# Maximum zone-centre phonon frequency without LO shift, effective hole mass and effective electron mass of crystals that contain zinc

The table lists maximum zone-centre phonon frequency without LO shift, effective hole mass and effective electron mass for 14 crystals that contain zinc. All values were calculated with PBEsol in the unnamed plane-wave code.

| crystal | structure | max. phonon at Γ, no LO shift (cm⁻¹) | hole mass (mₑ) | electron mass (mₑ) |
|---|---|---|---|---|
| TiZn2GeO6 | R3 | 744.43 | 2.7 | 1.570 |
| ZnRh2O4 | spinel | 600.50 | 2.3 | 0.486 |
| ZnAg2SiS4 | Pmn2_1 | 519.37 | 1.1 | 0.194 |
| Zn3AlInO6 | R3m | 671.70 | 1.1 | 0.231 |
| Zn2Pb2TeSe2S | P3m1 | 288.63 | 0.5 | 0.374 |
| ZnCuAgSiS4 | I-4 | 489.83 | 0.5 | 0.193 |
| ZnO | P4_2/mnm | 572.43 | 0.4 | 0.150 |
| Mg2Zn2TeSe3 | R3m | 332.52 | 0.4 | 0.110 |
| ZnS | zinc blende | 278.74 | 0.4 | 0.168 |
| ZnAlAsS | R3m | 405.51 | 0.3 | 0.162 |
| ZnSe | zinc blende | 208.82 | 0.2 | 0.092 |
| NaZnP | P6_3mc | 335.48 | 0.2 | 0.111 |
| Zn5Te2Se2S | R3m | 306.68 | 0.2 | 0.091 |
| ZnCdTe2 | P-4m2 | 171.42 | 0.2 | 0.069 |

The highest maximum zone-centre phonon frequency without LO shift is that of TiZn2GeO6, at 744.43 cm⁻¹. The lowest maximum zone-centre phonon frequency without LO shift is that of ZnCdTe2, at 171.42 cm⁻¹. There is a tendency here. Crystals with a higher maximum zone-centre phonon frequency without LO shift usually have a larger effective hole mass. Compare ZnAlAsS with Zn2Pb2TeSe2S. ZnAlAsS has the higher maximum zone-centre phonon frequency without LO shift (405.51 cm⁻¹ against 288.63 cm⁻¹), but its effective hole mass is smaller (0.3 mₑ against 0.5 mₑ). NaZnP and ZnS do not follow the trend either. The maximum zone-centre phonon frequency without LO shift of NaZnP (335.48 cm⁻¹) is higher than that of ZnS (278.74 cm⁻¹), but the effective hole mass of NaZnP (0.2 mₑ) is smaller than the effective hole mass of ZnS (0.4 mₑ).